### Calculated effective hole mass, formation energy and minimum direct gap of crystals of space group Imm2

For 8 crystals of space group Imm2, the effective hole mass, formation energy and minimum direct gap were calculated with PBEsol using VASP and are given below.

```
crystal,hole mass (mₑ),formation energy (eV/atom),minimum direct gap (eV)
Al2Ga3As5,0.1,-0.3596,0.95
YAlInN3,0.5,-0.8746,1.37
YAl3InN5,0.5,-0.9983,1.48
Ge3Pb5O8,2.2,-1.1596,1.00
Mg2Cd3SeS4,0.4,-0.8685,0.81
Zn7SeS6,0.4,-0.7900,1.77
Al6InSb5As2,0.2,-0.1585,0.69
Mg4Cd3O7,1.4,-1.9642,1.18
```

In most cases, the formation energy is lower where the effective hole mass is larger. One departure is seen for Ge3Pb5O8, whose effective hole mass of 2.2 mₑ is larger than the 1.4 mₑ of Mg4Cd3O7, while its formation energy of -1.1596 eV/atom is higher than the -1.9642 eV/atom of Mg4Cd3O7. The formation energy ranges from -1.9642 eV/atom for Mg4Cd3O7 to -0.1585 eV/atom for Al6InSb5As2. The 4 crystals that contain aluminium have a mean formation energy of -0.5978 eV/atom, against -1.1956 eV/atom for the remaining ones.